The following values of distance to the site's neighbours and change in volume per atom were computed for 8 point defects in crystals that contain zinc. All calculations were performed with PET-OMat-S in UPET.

| crystal | crystal structure | defect | mean distance to neighbours (Å) | change in volume (%) |
|---|---|---|---|---|
| ZnAlGaO4 | Imma | Au-doped, cell of 28 atoms | 2.165 | 3.306 |
| Zn4TeSe3 | P3m1 | 16.7% Cl | 2.634 | 2.523 |
| Mg2ZnCd3Te6 | C222 | In-doped, cell of 24 atoms | 2.910 | 1.129 |
| Mg2ZnCd2HgTe6 | C2 | 25% In | 2.893 | 1.043 |
| Cu2ZnSnS4 | I-42m | Pt-doped, cell of 40 atoms | 2.371 | 0.823 |
| Ca3ZnCu2O6 | P2/m | 4.17% N | 1.887 | 0.252 |
| ZnSnO3 | R3c | Sb-doped, cell of 40 atoms | 2.044 | 0.126 |
| Zn2Sn3O8 | P6_3mc | Al-doped, cell of 26 atoms | 1.873 | -0.692 |

A tendency can be seen in the table: where the change in volume per atom is larger, the distance to the site's neighbours is usually larger too. Exceptions do occur. For Au-doped ZnAlGaO4, a change in volume per atom of 3.306 % is found together with a distance to the site's neighbours of 2.165 Å, and for Mg2ZnCd2HgTe6 with 25% In, a change in volume per atom of 1.043 % together with a distance to the site's neighbours of 2.893 Å. Thus Au-doped ZnAlGaO4 has the larger change in volume per atom, but its distance to the site's neighbours is smaller. Averaged over the 3 crystals that contain tin, the change in volume per atom comes to 0.086 %, against 1.651 % for the crystals that do not.